Using MACE, I obtained the defect formation energy and maximum shift of a host atom of 9 point defects in crystals that contain silicon at the MACE-MPA-0+D3(BJ) level. These calculated values are listed in the table.

| crystal | crystal structure | defect | defect formation energy (eV) | max. shift of a host atom (Å) |
|---|---|---|---|---|
| Co4Si3Ge | R3 | Ge vacancy, cell of 31 atoms | 1.7 | 0.127 |
| SiGeO4 | P2_1/c | Ge vacancy, cell of 35 atoms | 11.0 | 0.151 |
| Si3N4 | P31c | H interstitial, cell of 29 atoms | 0.5 | 0.194 |
| SiS2 | Ibam | S vacancy, cell of 35 atoms | 3.0 | 0.290 |
| Hf2SiGeO8 | I-4 | Si-on-Hf antisite (site 1 of 2), cell of 24 atoms | 5.9 | 0.305 |
| SiGeSn2O8 | I-4 | Si-on-Sn antisite (4-fold site), cell of 24 atoms | -0.8 | 0.379 |
| SiGe5N8 | F-43m | O interstitial, cell of 29 atoms | 1.8 | 0.489 |
| Si3CO8 | C2 | H interstitial, cell of 25 atoms | 0.3 | 0.615 |
| LaScSi2O7 | C2 | Si vacancy, cell of 32 atoms | 12.2 | 1.122 |

I see no systematic connection between the defect formation energy and the maximum shift of a host atom in these data. I find the largest maximum shift of a host atom for the Si vacancy in LaScSi2O7 (1.122 Å) and the smallest maximum shift of a host atom for the Ge vacancy in Co4Si3Ge (0.127 Å). I considered neutral defects only, with energies given relative to the pure elements as the reservoirs for added or removed atoms.